Tabulated maximum zone-centre phonon frequency without LO shift and elastic constant C11 for crystals of three elements

Here we turn to 9 crystals of three elements. Their maximum zone-centre phonon frequency without LO shift and elastic constant C11, as listed in the table, come from calculations with PET-OMat-S performed in UPET. The mean atomic mass is not a calculated result. It follows directly from the chemical formula.

```json
[
  {"crystal": "Fe6Ni5Pt (P4/mmm)", "mean atomic mass (u)": 68.63, "max. phonon at Γ, no LO shift (cm⁻¹)": 274, "C11 (GPa)": 256},
  {"crystal": "Zr2NiPt (P4/mmm)", "mean atomic mass (u)": 109.06, "max. phonon at Γ, no LO shift (cm⁻¹)": 215, "C11 (GPa)": 152},
  {"crystal": "TaWN (P3m1)", "mean atomic mass (u)": 126.27, "max. phonon at Γ, no LO shift (cm⁻¹)": 473, "C11 (GPa)": 298},
  {"crystal": "RbAgCl2 (P-3m1)", "mean atomic mass (u)": 66.06, "max. phonon at Γ, no LO shift (cm⁻¹)": 165, "C11 (GPa)": 33},
  {"crystal": "FePdB2 (I-4m2)", "mean atomic mass (u)": 45.97, "max. phonon at Γ, no LO shift (cm⁻¹)": 688, "C11 (GPa)": 306},
  {"crystal": "CoNi9Pt2 (P4/mmm)", "mean atomic mass (u)": 81.44, "max. phonon at Γ, no LO shift (cm⁻¹)": 268, "C11 (GPa)": 280},
  {"crystal": "Ag2AuPd (P-6m2)", "mean atomic mass (u)": 129.78, "max. phonon at Γ, no LO shift (cm⁻¹)": 179, "C11 (GPa)": 163},
  {"crystal": "Pd4SiGe (P-6m2)", "mean atomic mass (u)": 87.73, "max. phonon at Γ, no LO shift (cm⁻¹)": 288, "C11 (GPa)": 199},
  {"crystal": "MgIrAs2 (R3m)", "mean atomic mass (u)": 91.59, "max. phonon at Γ, no LO shift (cm⁻¹)": 254, "C11 (GPa)": 68}
]
```

Within this set, FePdB2 shows the highest elastic constant C11 and RbAgCl2 the lowest. A higher elastic constant C11 generally goes along with a higher maximum zone-centre phonon frequency without LO shift in this table. A comparison of CoNi9Pt2 with Pd4SiGe runs the other way. With 280 GPa against 199 GPa, the elastic constant C11 of CoNi9Pt2 is higher, while its maximum zone-centre phonon frequency without LO shift, 268 cm⁻¹ against 288 cm⁻¹, is lower.